**Table of band gaps for crystals of space group C2/m that contain germanium**

Using FLEUR with LDA (VWN), band gaps were calculated for 8 crystals of space group C2/m that contain germanium. The table gives the results. Geometries come from an earlier relaxation with PBEsol. Unlike the other columns, the mean atomic mass needs no calculation, only the formula.

```
crystal   mean atomic mass (u)  band gap (eV)
Si3GeO8                   23.7            3.8
ReGe2                    110.5            0.0
WSi2GeO8                  36.7            0.0
GeSn3O8                   46.4            0.8
W2Si3Ge                   87.4            0.0
Zr3GeO8                   39.5            2.2
Ti3GeO8                   28.7            1.3
Ge3Sn4                    99.0            0.0
```

Averaged over the 5 crystals that contain oxygen, the band gap is 1.6 eV, against 0.0 eV for the rest. Sorting by mean atomic mass puts the crystals roughly, but not strictly, in order of falling band gap. GeSn3O8 and WSi2GeO8 go against this: GeSn3O8 has the higher mean atomic mass (46.4 u against 36.7 u), yet its band gap is larger, 0.8 eV against 0.0 eV.